# Crystals of space group I-4: volume per atom and density

None of the values in this table are measured. The volume per atom and density of these 9 crystals of space group I-4 come from PET-OMat-S calculations carried out in UPET. Do not confuse the mean atomic mass with the calculated values. It is taken from the formula.

```
crystal,mean atomic mass (u),volume per atom (Å³),density (g/cm³)
ZrHf2TiO8,52.0,11.138,7.754
ZrHfV4H8,34.4,8.289,6.891
Zr2HfTiO8,44.7,11.233,6.612
AlInCuAuTe4,114.1,31.086,6.094
MnGaCu2Se4,71.0,22.433,5.252
CdCuAgI4,113.1,37.195,5.048
Zn4TeSe2S,72.4,24.113,4.985
ZnCu2GeS4,49.2,19.044,4.287
K2BaGeO4,44.0,21.044,3.473
```

If we sort the table by volume per atom, CdCuAgI4 comes out on top with 37.195 Å³ and ZrHfV4H8 at the bottom with 8.289 Å³. As a rule, the crystals with a higher mean atomic mass also have a larger volume per atom, though the rule is not strict. The tendency does not hold everywhere. Take ZrHf2TiO8 and K2BaGeO4: ZrHf2TiO8 has the higher mean atomic mass, 52.0 u against 44.0 u, but its volume per atom of 11.138 Å³ is smaller than the 21.044 Å³ of K2BaGeO4. If we split the table, the 3 crystals that contain zirconium average 10.220 Å³ in volume per atom, and the rest average 25.819 Å³.